Below you will find 8 point defects in crystals that contain oxygen, together with their distance to the site's neighbours and density of states near the Fermi level. These numbers were calculated using SIESTA and AM05.

```
crystal,crystal structure,defect,mean distance to neighbours (Å),DOS within 0.4 eV of the Fermi level (states/eV per atom)
TiNbO4,Imm2,25% N,1.9654,0.0
Sr2CuO4,I4/mmm,"N-doped, cell of 35 atoms",1.8315,0.5
RuO2,rutile,25% Co,1.9035,0.6
BaNbO3,P6_3/mmc,"La-doped, cell of 30 atoms",2.9150,0.2
Ba2LiOsO6,Fm-3m,4.17% S,2.2594,0.5
BaBiO3,C2/m,16.7% N,2.1752,0.2
CoPtO2,R-3m,25% Ag,2.1058,0.4
NaTi2O3,P-3m1,16.7% F,2.3621,0.6
```

There is no clear link between the distance to the site's neighbours and the density of states near the Fermi level among these crystals. The distance to the site's neighbours ranges from 1.8315 Å for N-doped Sr2CuO4 up to 2.9150 Å for La-doped BaNbO3.